Calculated values (PBE+D3, GPAW) of the lattice parameter a, shear modulus, elastic constant C11 and elastic constant C12 are tabulated for 7 crystals with the zinc-blende structure.

| crystal | a (Å) | shear modulus (GPa) | C11 (GPa) | C12 (GPa) |
|---|---|---|---|---|
| CdSe | 6.101 | 14 | 61 | 45.61 |
| LiBr | 5.795 | 7 | 28 | 21.03 |
| GaAs | 5.728 | 41 | 104 | 47.95 |
| ZnSe | 5.657 | 28 | 88 | 53.51 |
| GaP | 5.512 | 49 | 128 | 59.69 |
| CuBr | 5.645 | 11 | 61 | 48.91 |
| HgSe | 6.172 | 11 | 56 | 44.60 |

Crystals with a higher elastic constant C12 mostly have a smaller lattice parameter a. An exception is CdSe: its elastic constant C12 is higher than that of LiBr (45.61 GPa against 21.03 GPa), yet its lattice parameter a is larger (6.101 Å against 5.795 Å). In the series ZnSe 5.657 Å, CdSe 6.101 Å, HgSe 6.172 Å, one element is replaced by the next one down its group, and the lattice parameter a rises at each step.